Table of crystals that contain selenium with minimum optical phonon frequency, shear modulus and elastic constant C12

The table lists minimum optical phonon frequency, shear modulus and elastic constant C12 for 7 crystals that contain selenium. We compute all values with LDA in CP2K.

| crystal | structure | min. optical phonon at Γ (cm⁻¹) | shear modulus (GPa) | C12 (GPa) |
|---|---|---|---|---|
| Hg5Se2S3 | R3m | 17.35 | 15 | 53.76 |
| Sn3SeS5 | P3m1 | 26.33 | 25 | 36.78 |
| Ti2SeS3 | P3m1 | 43.78 | 36 | 32.99 |
| SnPbSeS | R3m | 23.06 | 36 | 30.96 |
| GaInSeS | P6_3mc | 16.65 | 19 | 27.56 |
| AsPTe2Se | R3m | 61.77 | 28 | 26.76 |
| Al4TeSe2S | R3m | 22.09 | 19 | 24.97 |

The minimum optical phonon frequency and the shear modulus tend to rise together here: a higher minimum optical phonon frequency usually comes with a higher shear modulus. Compare AsPTe2Se with SnPbSeS: the minimum optical phonon frequency of AsPTe2Se is higher (61.77 cm⁻¹ against 23.06 cm⁻¹), and still its shear modulus is lower, at 28 GPa against 36 GPa. The minimum optical phonon frequency is highest for AsPTe2Se (61.77 cm⁻¹) and lowest for GaInSeS (16.65 cm⁻¹).